The following table gives calculated values for 10 crystals that contain iron: the net spin moment per atom and Fermi velocity, obtained with PBEsol in FLEUR. The structures used here come from an earlier relaxation with r2SCAN.

| crystal | structure | net moment per atom (μB) | mean Fermi velocity (×10⁵ m/s) |
|---|---|---|---|
| Fe2CoPb | F-43m | 1.49 | 2.991 |
| AlFeCo2 | Heusler | 1.24 | 6.064 |
| Fe2CoSi | F-43m | 1.22 | 4.040 |
| GaFe2Co | F-43m | 1.32 | 2.637 |
| FeNi | P4/mmm | 1.63 | 4.467 |
| Fe2CoGe | F-43m | 1.27 | 3.572 |
| GaFeCo2 | Heusler | 1.25 | 5.925 |
| Fe2RuSn | F-43m | 1.31 | 3.081 |
| Fe2CoSn | F-43m | 1.37 | 3.221 |
| FeTe | NiAs type | 1.16 | 2.602 |

Of the crystals in the table, FeNi has the largest net spin moment per atom (1.63 μB) and FeTe has the smallest net spin moment per atom (1.16 μB). In this table, the Fermi velocity and the net spin moment per atom show no clear relation to each other. Along the series Fe2CoSi 1.22 μB, Fe2CoGe 1.27 μB, Fe2CoSn 1.37 μB, Fe2CoPb 1.49 μB, where one element moves down its group, the net spin moment per atom rises at each step.